# Computed Young's modulus and longitudinal speed of sound of crystals of space group Cm

This table gives the Young's modulus and longitudinal speed of sound of 12 crystals of space group Cm. The values come from Stillinger-Weber calculations run in LAMMPS 22 Jul 2025.

| crystal | Young's modulus (GPa) | longitudinal speed of sound (km/s) |
|---|---|---|
| ZnCd4Se3S2 | 88 | 4.491 |
| Zn10TeSe8S | 80 | 4.632 |
| Zn4Te3S | 76 | 4.617 |
| Zn5CdTeSe3S2 | 92 | 4.966 |
| ZnCdHg3Te4Se | 47 | 3.096 |
| Zn2CdHg3Te6 | 46 | 3.141 |
| Zn3HgTe4 | 53 | 3.527 |
| Zn5CdTe3Se3 | 76 | 4.347 |
| Zn2CdTe2S | 74 | 4.397 |
| ZnCdHgS3 | 71 | 4.267 |
| Hg7Te5Se2 | 41 | 2.828 |
| Zn2CdHg3Te3S3 | 64 | 3.762 |

The longitudinal speed of sound and the Young's modulus tend to rise together. Where the longitudinal speed of sound is higher, the Young's modulus is mostly higher too. Against the trend, the Young's modulus of Zn10TeSe8S is lower than that of ZnCd4Se3S2, at 80 GPa against 88 GPa. This holds although the longitudinal speed of sound of Zn10TeSe8S is higher, at 4.632 km/s against 4.491 km/s. Among these crystals, the Young's modulus is highest for Zn5CdTeSe3S2 (92 GPa). It is lowest for Hg7Te5Se2 (41 GPa). Split the table by whether the crystals contain mercury. The 6 that do have a mean Young's modulus of 54 GPa. The others average 81 GPa.